# Crystals of three elements, with calculated mean nearest-neighbour distance, elastic constant C33, elastic constant C13 and formation energy

The table lists mean nearest-neighbour distance, elastic constant C33, elastic constant C13 and formation energy for 9 crystals of three elements. All values were calculated with MACE-MPA-0 in MACE.

```
crystal   structure  mean nearest-neighbour distance (Å)  C33 (GPa)  C13 (GPa)  formation energy (eV/atom)
Sn5Te4Se     I4/mmm                                 3.12       96.8        9.4                     -0.3241
Ca4BiAs        I4mm                                 3.14       84.4       16.4                     -0.8219
YGaBi2         P3m1                                 2.87       64.2       24.8                     -0.0825
Zn3PbS4        P3m1                                 2.42       99.7       25.9                     -0.6571
VBeN2      P6_3/mmc                                 1.95      501.5       77.7                     -0.7249
ZnCdO2         P3m1                                 2.05      181.1       83.8                     -1.3140
ZrTi5O6       P-62m                                 2.07      316.9      130.7                     -2.5111
TiCu2Mo        P4mm                                 2.59      285.8      136.8                      0.0250
FeCoNi         I4mm                                 2.49      251.7      141.6                     -0.0104
```

There is a tendency here. Crystals with a higher elastic constant C33 usually have a higher elastic constant C13. VBeN2 goes against this: its elastic constant C33 is higher than that of FeCoNi (501.5 GPa against 251.7 GPa), yet its elastic constant C13 is lower (77.7 GPa against 141.6 GPa).